For 6 crystals of space group P4_132, the density and lattice parameter a were calculated with r2SCAN in VASP 6.6.1 and are given below. Unlike the other columns, the mean atomic mass does not come from the calculations but from the formula.

\begin{tabular}{lrrr}
\hline
crystal & density (g/cm³) & mean atomic mass (u) & a (Å) \\
\hline
LaSi2 & 4.861 & 65.03 & 6.44 \\
BaSi2 & 4.205 & 64.50 & 6.74 \\
SrSi2 & 3.408 & 47.93 & 6.54 \\
V3Al2N & 5.118 & 36.80 & 6.59 \\
CaSi2 & 2.486 & 32.08 & 6.36 \\
NaSi2 & 2.039 & 26.39 & 6.37 \\
\hline
\end{tabular}

In the table, NaSi2 has the lowest density, 2.039 g/cm³, and V3Al2N the highest, 5.118 g/cm³. The mean atomic mass follows the density in most cases: a higher density, a higher mean atomic mass.

V3Al2N has a higher density than BaSi2, 5.118 g/cm³ against 4.205 g/cm³, but a lower mean atomic mass, 36.80 u against 64.50 u. This runs against the trend. BaSi2 is less dense than V3Al2N although its atoms are heavier, since each atom occupies more volume, 25.47 Å³ against 11.94 Å³. Within one group, the density rises with each heavier member of the series CaSi2 2.486 g/cm³, SrSi2 3.408 g/cm³, BaSi2 4.205 g/cm³.